Results for crystals of space group P2_1/c: density, band gap and volume per atom

Below are the density, band gap and volume per atom of 7 crystals of space group P2_1/c. They were calculated, not measured. The method was PBEsol, and the program was VASP 6.6.1.

| crystal | density (g/cm³) | band gap (eV) | volume per atom (Å³) |
|---|---|---|---|
| RbAuCl4 | 3.93 | 1.43 | 29.866 |
| NaAuCl4 | 3.97 | 1.40 | 25.217 |
| KAuCl4 | 3.75 | 1.38 | 27.889 |
| TiCo2NiSi2 | 6.58 | 0.00 | 11.810 |
| SrVAs2 | 4.58 | 0.00 | 26.162 |
| FeNiB2 | 7.34 | 0.00 | 7.697 |
| La2SnPbS6 | 5.41 | 0.00 | 24.453 |

Where the volume per atom is larger, the density is mostly lower. RbAuCl4 does not fit this pattern when set beside KAuCl4. Its volume per atom is larger, 29.866 Å³ against 27.889 Å³. Its density is higher, 3.93 g/cm³ against 3.75 g/cm³.

RbAuCl4 has the larger volume per atom of the two. It is nevertheless the denser one. Its atoms are heavier on average: 70.71 u against 62.98 u for KAuCl4. Density is mean atomic mass over volume per atom. The heavier atoms therefore explain the difference. The mean volume per atom is 27.657 Å³ for the 3 crystals that contain chlorine. For the rest it is 17.530 Å³.